### Mean nearest-neighbour distance and surface energy for a set of films with (101) faces that contain copper

Listed here are 6 films with (101) faces that contain copper with their mean nearest-neighbour distance and surface energy, each obtained from an EAM calculation in LAMMPS.

```
crystal       crystal structure    film  mean nearest-neighbour distance (Å)  surface energy (J/m²)
AlCu(101)                P4/mmm  10.7 Å                                2.567                   1.50
Al3Cu2(101)              I4/mmm  10.9 Å                                2.551                   1.39
TiCu(101)                P4/nmm  13.8 Å                                2.596                   1.65
Al2Cu(101)               I4/mcm   9.5 Å                                2.507                   1.22
Al4CuPt(101)             P4/mmm   6.7 Å                                2.558                   0.61
Cu2Ag3(101)              P4/nmm   5.6 Å                                2.649                   1.18
```

At 1.65 J/m², the surface energy of TiCu(101) is the highest in the set, while Al4CuPt(101) comes lowest with 0.61 J/m². In this table, surface energy and mean nearest-neighbour distance show no clear relation to each other.